### Results for crystals that contain germanium: formation energy, density and maximum zone-centre phonon frequency without LO shift

For 8 crystals that contain germanium, the formation energy, density and maximum zone-centre phonon frequency without LO shift were calculated with LDA in SIESTA 5.4.2 and are given below. The mean atomic mass is not a result of the calculations. It follows from the formula.

\begin{tabular}{lrrrrr}
\hline
crystal & structure & formation energy (eV/atom) & density (g/cm³) & max. phonon at Γ, no LO shift (cm⁻¹) & mean atomic mass (u) \\
\hline
GeO2 & rutile & -1.90 & 6.17 & 837.02 & 34.9 \\
Co4Si3Ge & R3 & -0.65 & 7.65 & 440.77 & 49.1 \\
MgGeAs2 & I-42d & -0.24 & 4.18 & 301.79 & 61.7 \\
Fe3Ge & Cu3Au type & -0.10 & 8.92 & 298.35 & 60.0 \\
GePbAs2 & I-42d & 0.13 & 7.13 & 269.42 & 107.4 \\
HfTaGe2 & P4/mmm & -0.31 & 11.65 & 264.48 & 126.2 \\
Ge3Pb & Cmcm & 0.16 & 6.55 & 264.04 & 106.3 \\
GeBi2Te4 & R-3m & -0.19 & 7.61 & 152.86 & 143.0 \\
\hline
\end{tabular}

GeO2 has the highest maximum zone-centre phonon frequency without LO shift in the table (837.02 cm⁻¹), and GeBi2Te4 has the lowest maximum zone-centre phonon frequency without LO shift (152.86 cm⁻¹). Where the mean atomic mass is higher, the maximum zone-centre phonon frequency without LO shift is usually lower. Compare MgGeAs2 and Fe3Ge: mean atomic mass 61.7 u and 60.0 u, maximum zone-centre phonon frequency without LO shift 301.79 cm⁻¹ and 298.35 cm⁻¹. Despite the higher mean atomic mass, MgGeAs2 has the higher maximum zone-centre phonon frequency without LO shift.